Calculated density of states near the Fermi level and work function of films that contain palladium

We calculated the density of states near the Fermi level and work function of 9 films that contain palladium using LDA as implemented in GPAW 26.7.0, and the results are collected in the following table. Prior to these calculations, all structures were relaxed with PBEsol.

| crystal | crystal structure | film | DOS within 0.2 eV of the Fermi level (states/eV per atom) | work function (eV) |
|---|---|---|---|---|
| YNbPd(110) | I4mm | 11.4 Å | 1.066 | 3.786 |
| TiPdSi2(100) | Pmn2_1 | 3.9 Å | 0.685 | 4.739 |
| PdTe2(10-10) | CdI2 type | 7.0 Å | 0.256 | 5.097 |
| Co2Pd3(111) | – | 11 Å, Co at the surface | 1.268 | 5.107 |
| Ni2Pd3(111) | – | 11 Å, Ni at the surface | 2.022 | 5.204 |
| NiPd(001) | – | 9 Å, Pd at the surface | 1.583 | 5.284 |
| PdPt5Ge3(010) | Amm2 | 17.6 Å | 0.269 | 5.412 |
| Pd3Te4S2(10-10) | – | 10 Å, S at the surface | 0.473 | 5.704 |
| Ni2PdPt(001) | – | 9 Å, Pt at the surface | 1.647 | 5.762 |

The highest density of states near the Fermi level in the table is found for Ni2Pd3(111), at 2.022 states/eV per atom, and the lowest for PdTe2(10-10), at 0.256 states/eV per atom. No systematic connection between the work function and the density of states near the Fermi level is apparent in these data. A mean density of states near the Fermi level of 1.751 states/eV per atom is found for the 3 crystals that contain nickel, against 0.669 states/eV per atom for the remaining crystals.